### Calculated densities of states near the Fermi level of crystals of three elements

The densities of states near the Fermi level of 6 crystals of three elements were calculated with LAK in VASP and are tabulated below. The calculations use structures relaxed earlier with PBEsol. The column for mean atomic mass reflects the formula alone, not the calculations.

| crystal | structure | DOS within 0.2 eV of the Fermi level (states/eV per atom) | mean atomic mass (u) |
|---|---|---|---|
| Ta3Nb2C5 | R-3m | 0.3 | 78.9 |
| LaCd2Ge2 | P-3m1 | 0.4 | 101.8 |
| GeSnAs2 | I-42d | 0.2 | 85.3 |
| LaGe2Sn2 | P-3m1 | 0.5 | 104.3 |
| GePb3C2 | Imm2 | 0.2 | 119.7 |
| La3AlC | Pm-3m | 0.5 | 91.1 |

The table shows no clear relation between density of states near the Fermi level and mean atomic mass. The density of states near the Fermi level averages 0.5 states/eV per atom among the 3 crystals that contain lanthanum and 0.2 states/eV per atom among the rest.